Calculations with LDA in SIESTA give the density of states near the Fermi level and work function of the 14 films that contain platinum collected in the table. The calculations use structures that had previously been relaxed with r2SCAN.

```
crystal            crystal structure    film  DOS within 0.2 eV of the Fermi level (states/eV per atom)  work function (eV)
Mg2TaPt3(101)                 P4/mmm  11.1 Å                                                      0.447               4.236
Nb2PtRu(110)                  P4/mmm   6.0 Å                                                      1.065               4.492
Al6NiCuPt2(11-20)               P3m1   6.2 Å                                                      0.405               4.705
CoPtO2(11-20)                   R-3m   8.4 Å                                                      0.708               4.728
CoPtSiGe(010)                 Pmc2_1   6.0 Å                                                      0.560               4.767
Al2NiPt(100)                  I4/mmm   8.3 Å                                                      0.356               4.798
PtIrSiGe(010)                 Pmn2_1  11.0 Å                                                      0.559               4.855
CoPtSi2(010)                  Pmc2_1  11.8 Å                                                      0.322               4.866
PdPtSi2(010)                  Pmc2_1  18.0 Å                                                      0.417               4.869
NiPtSiGe(010)                 P2_1/m   7.1 Å                                                      0.522               4.873
PtRu3(100)                      Imm2   8.1 Å                                                      1.463               4.919
CuPt(100)                       C2/m  10.6 Å                                                      0.857               4.938
NiPt3Si4(010)                 P2_1/m   8.8 Å                                                      0.368               4.993
TiPtGe2(010)                  Pmc2_1  12.9 Å                                                      0.684               5.003
```

Knowing the work function of a crystal in this table tells us little about its density of states near the Fermi level. The largest work function in the table belongs to TiPtGe2(010), at 5.003 eV, and the smallest to Mg2TaPt3(101), at 4.236 eV.